## Volume per atom and Drude plasma energy for crystals that contain scandium

The table gives volume per atom and Drude plasma energy for 15 crystals that contain scandium, calculated with r2SCAN in the unnamed code.

```
crystal    structure  volume per atom (Å³)  Drude plasma energy (eV)
Sc2GeTe         R-3m                 23.39                     2.140
Sc3N2           R-3m                 14.25                     2.899
Sc2TeSe         R-3m                 22.85                     2.987
Sc3AlN         Pm-3m                 17.08                     3.103
ScTe       NiAs type                 25.66                     3.131
Y2Sc2O        P4/mmm                 21.89                     3.329
ScNbC2          R-3m                 11.77                     3.411
Sc3AlO         Pm-3m                 16.70                     3.723
ScSi            Cmcm                 18.08                     4.006
Sc2GaC2       I4/mmm                 13.74                     4.166
Sc3AlCu2      P4/mmm                 17.78                     4.170
La3ScO         Pm-3m                 26.95                     4.250
Sc2GaCu       P4/mmm                 17.91                     4.529
ScPd3     Cu3Au type                 15.69                     4.896
MgScAu2      Heusler                 18.38                     6.709
```

The lowest Drude plasma energy is that of Sc2GeTe, 2.140 eV. The highest is that of MgScAu2, 6.709 eV. The volume per atom and the Drude plasma energy appear unrelated across this table.